Crystals of space group Pc: minimum direct gaps

Below are minimum direct gaps for 14 crystals of space group Pc. The values come from r2SCAN calculations run in VASP. The crystal structures were relaxed beforehand with PBEsol. The mean atomic mass is not a calculated result. It follows from the formula.

| crystal | mean atomic mass (u) | minimum direct gap (eV) |
|---|---|---|
| Li2AlGaO4 | 21.8 | 4.758 |
| ZrGeO4 | 38.0 | 4.185 |
| BaHg2Si2Se7 | 95.6 | 1.458 |
| MgZnO2 | 30.4 | 2.487 |
| Li2BeSiO4 | 14.4 | 7.116 |
| Sc3InO6 | 34.6 | 4.445 |
| BaHg2Si2Te7 | 124.0 | 0.218 |
| Na2BeSiO4 | 18.4 | 5.369 |
| Na2AlGaO4 | 25.8 | 4.111 |
| Al3InO6 | 29.2 | 4.377 |
| ZrHfSe4 | 97.6 | 1.027 |
| BaHg2Si2S7 | 68.3 | 2.296 |
| Mg2SiGeN4 | 25.7 | 4.262 |
| ZrTiO4 | 33.8 | 3.352 |

The minimum direct gap ranges from 0.218 eV for BaHg2Si2Te7 to 7.116 eV for Li2BeSiO4. Sorting by mean atomic mass brings out an inverse trend. A higher mean atomic mass generally means a smaller minimum direct gap. Against the trend, Sc3InO6 has a higher mean atomic mass than Na2AlGaO4, 34.6 u against 25.8 u, and a minimum direct gap that is larger, 4.445 eV against 4.111 eV. Of the crystals listed, 3 contain barium. For them the minimum direct gap averages 1.324 eV. The remaining crystals average 4.135 eV. Only one element changes in the series BaHg2Si2S7 2.296 eV, BaHg2Si2Se7 1.458 eV, BaHg2Si2Te7 0.218 eV. The minimum direct gap falls at every step down the group.